The longitudinal speed of sound and elastic constant C33 of crystals of space group P6_3mc

The table below lists the longitudinal speed of sound and elastic constant C33 of 7 crystals of space group P6_3mc. I calculated all values with MACE-MPA-0 in MACE 0.3.16.

| crystal | longitudinal speed of sound (km/s) | C33 (GPa) |
|---|---|---|
| LiZnGe | 3.8 | 39 |
| MgZnSe2 | 4.4 | 88 |
| ZnHg3S4 | 3.4 | 93 |
| TiMoSiC | 7.0 | 193 |
| NbAlWC | 5.7 | 254 |
| MoSiC2 | 7.4 | 303 |
| TaCrAlC | 6.3 | 351 |

On the whole, the longitudinal speed of sound is higher where the elastic constant C33 is higher, though not in every case. ZnHg3S4 and LiZnGe go against this: with 93 GPa against 39 GPa, ZnHg3S4 has the higher elastic constant C33, while its longitudinal speed of sound (3.4 km/s) is lower than that of LiZnGe (3.8 km/s). The mean elastic constant C33 is 275 GPa for the 4 crystals that contain carbon and 73 GPa for all other crystals here.